The following table gives net spin moment per atom, density of states near the Fermi level and mean nearest-neighbour distance for 9 films with (10-10) faces. The values were obtained from PBE calculations performed with VASP 6.6.1.

```json
[
  {"crystal": "ZnCo(10-10)", "crystal structure": "NiAs type", "film": "4.5 Å", "net moment per atom (μB)": 0.723, "DOS within 0.2 eV of the Fermi level (states/eV per atom)": 1.0, "mean nearest-neighbour distance (Å)": 2.4071},
  {"crystal": "Co(10-10)", "crystal structure": "hcp", "film": "10.8 Å", "net moment per atom (μB)": 1.669, "DOS within 0.2 eV of the Fermi level (states/eV per atom)": 1.0, "mean nearest-neighbour distance (Å)": 2.4451},
  {"crystal": "Ni(10-10)", "crystal structure": "hcp", "film": "12.9 Å", "net moment per atom (μB)": 0.648, "DOS within 0.2 eV of the Fermi level (states/eV per atom)": 2.0, "mean nearest-neighbour distance (Å)": 2.4516},
  {"crystal": "FeSe(10-10)", "crystal structure": "NiAs type", "film": "13.3 Å", "net moment per atom (μB)": 1.257, "DOS within 0.2 eV of the Fermi level (states/eV per atom)": 1.1, "mean nearest-neighbour distance (Å)": 2.4557},
  {"crystal": "Ni3Au(10-10)", "crystal structure": "–", "film": "9 Å, Au at the surface", "net moment per atom (μB)": 0.447, "DOS within 0.2 eV of the Fermi level (states/eV per atom)": 1.6, "mean nearest-neighbour distance (Å)": 2.4710},
  {"crystal": "Mn3Zn3Te4S2(10-10)", "crystal structure": "–", "film": "11 Å, S at the surface", "net moment per atom (μB)": 1.081, "DOS within 0.2 eV of the Fermi level (states/eV per atom)": 0.5, "mean nearest-neighbour distance (Å)": 2.5610},
  {"crystal": "CrSe(10-10)", "crystal structure": "NiAs type", "film": "9.8 Å", "net moment per atom (μB)": 1.985, "DOS within 0.2 eV of the Fermi level (states/eV per atom)": 0.4, "mean nearest-neighbour distance (Å)": 2.6303},
  {"crystal": "MnSb(10-10)", "crystal structure": "NiAs type", "film": "14.2 Å", "net moment per atom (μB)": 1.643, "DOS within 0.2 eV of the Fermi level (states/eV per atom)": 0.6, "mean nearest-neighbour distance (Å)": 2.7223},
  {"crystal": "MnBi(10-10)", "crystal structure": "NiAs type", "film": "7.5 Å", "net moment per atom (μB)": 1.828, "DOS within 0.2 eV of the Fermi level (states/eV per atom)": 0.5, "mean nearest-neighbour distance (Å)": 2.7921}
]
```

- As a rule, though not without exception, the crystals with a larger net spin moment per atom show a lower density of states near the Fermi level.
- The tendency does not hold for Co(10-10) and Mn3Zn3Te4S2(10-10). Although Co(10-10) has a larger net spin moment per atom (1.669 μB, against 1.081 μB for Mn3Zn3Te4S2(10-10)), its density of states near the Fermi level of 1.0 states/eV per atom is higher than the 0.5 states/eV per atom of Mn3Zn3Te4S2(10-10).
- Of all entries, the net spin moment per atom is largest for CrSe(10-10), at 1.985 μB, and smallest for Ni3Au(10-10), at 0.447 μB.